Below are the maximum gap near the Fermi level and distance to the site's neighbours of 12 point defects in crystals that contain copper. The calculations used PBEsol as implemented in the unnamed code.

| crystal | crystal structure | defect | max. gap near the Fermi level (eV) | mean distance to neighbours (Å) |
|---|---|---|---|---|
| MgCu2SiS4 | Pmn2_1 | As-doped, cell of 32 atoms | 1.5 | 2.37 |
| CuP2 | P2_1/c | Hg-doped, cell of 24 atoms | 0.6 | 2.59 |
| GaCuO2 | Pna2_1 | 25% Al | 0.3 | 1.78 |
| ZnCu2SiTe4 | I-42m | Ag-doped, cell of 32 atoms | 0.2 | 2.70 |
| Zn2CuAs2O8 | P-1 | Sn-doped, cell of 26 atoms | 0.7 | 1.98 |
| SrYCuSe3 | Cmcm | Pb-doped, cell of 36 atoms | 0.9 | 2.84 |
| YCuO2 | R-3m | S-doped, cell of 52 atoms | 2.5 | 2.01 |
| BaCu2O2 | I4_1/amd | Ag-doped, cell of 30 atoms | 1.3 | 2.06 |
| Cu2O | Pn-3m | Ga-doped, cell of 24 atoms | 0.5 | 2.17 |
| ZnCu2GeS4 | I-42m | In-doped, cell of 40 atoms | 0.4 | 2.49 |
| CuSbS2 | Pnma | Ag-doped, cell of 32 atoms | 0.4 | 2.51 |
| NbCu3S4 | P-43m | 12.5% Cl | 1.1 | 2.74 |

The maximum gap near the Fermi level ranges from 0.2 eV for Ag-doped ZnCu2SiTe4 to 2.5 eV for S-doped YCuO2. The distance to the site's neighbours does not follow the maximum gap near the Fermi level in any clear way here. For the 3 entries that contain zinc, the mean maximum gap near the Fermi level comes to 0.4 eV. The other entries average 1.0 eV.